**Crystals that contain gadolinium: effective hole mass, volume per atom, formation energy and net spin moment per atom**

The table below has 6 crystals that contain gadolinium in it. The columns are effective hole mass, volume per atom, formation energy and net spin moment per atom. None of it is measured. It all comes from PBE runs in VASP 6.6.1.

```json
[
  {"crystal": "LaGd3S6", "structure": "P3m1", "hole mass (mₑ)": 0.41, "volume per atom (Å³)": 24.817, "formation energy (eV/atom)": -2.0324, "net moment per atom (μB)": 2.10},
  {"crystal": "KGdSeO", "structure": "R3m", "hole mass (mₑ)": 0.47, "volume per atom (Å³)": 22.862, "formation energy (eV/atom)": -2.1117, "net moment per atom (μB)": 1.75},
  {"crystal": "LaGdCu2O4", "structure": "C2/m", "hole mass (mₑ)": 1.77, "volume per atom (Å³)": 17.363, "formation energy (eV/atom)": -2.3417, "net moment per atom (μB)": 0.88},
  {"crystal": "GdYAl2O6", "structure": "R32", "hole mass (mₑ)": 0.95, "volume per atom (Å³)": 10.466, "formation energy (eV/atom)": -3.2907, "net moment per atom (μB)": 0.70},
  {"crystal": "GdScO3", "structure": "P3m1", "hole mass (mₑ)": 0.98, "volume per atom (Å³)": 12.995, "formation energy (eV/atom)": -3.4009, "net moment per atom (μB)": 1.40},
  {"crystal": "GdScO3", "structure": "Pnma", "hole mass (mₑ)": 1.05, "volume per atom (Å³)": 12.799, "formation energy (eV/atom)": -3.5161, "net moment per atom (μB)": 1.40}
]
```

Now compare the volume per atom with the formation energy. A larger volume per atom mostly comes with a higher formation energy. Here's an exception. The volume per atom of GdScO3 (P3m1), 12.995 Å³, is larger than the 10.466 Å³ of GdYAl2O6. Even so, the formation energy of GdScO3 (P3m1) is lower: −3.4009 eV/atom, where GdYAl2O6 has −3.2907 eV/atom. For the volume per atom, the two ends are LaGd3S6 at 24.817 Å³ and GdYAl2O6 at 10.466 Å³.